Using PBE calculations run in the unnamed code, the density of states near the Fermi level and outward shift of the neighbours were determined for 9 point defects in crystals that contain tungsten. The results are shown below.

```
crystal,crystal structure,defect,DOS within 0.4 eV of the Fermi level (states/eV per atom),mean outward shift of neighbours (Å)
Tl2WCl6,Fm-3m,"W-on-Tl antisite, cell of 36 atoms",0.83,-0.35
W3MoSi8,Cmmm,"W vacancy (site 1 of 2), cell of 35 atoms",0.13,-0.04
NbW,Cmmm,"W vacancy, cell of 31 atoms",0.79,-0.04
Hf2W2C3,R-3m,"C-on-Hf antisite, cell of 28 atoms",0.37,-0.03
TaW2,Fmmm,"W-on-Ta antisite, −1.2% biaxial strain in the (001) plane, cell of 36 atoms",0.46,-0.01
TaW2N3,P-6m2,"Ta-on-W antisite, cell of 24 atoms",0.42,0.00
TaWSe4,–,"W vacancy, sheet, cell of 35 atoms",0.50,0.01
IrWO5,Amm2,"Ir-on-W antisite, cell of 28 atoms",0.30,0.03
W2MoN3,P3m1,"Mo vacancy (site 2 of 2), cell of 47 atoms",0.61,0.04
```

The outward shift of the neighbours ranges from -0.35 Å for the W-on-Tl antisite in Tl2WCl6 to 0.04 Å for the Mo vacancy in W2MoN3. Neither a rising nor a falling tendency of the density of states near the Fermi level with the outward shift of the neighbours can be made out in these data.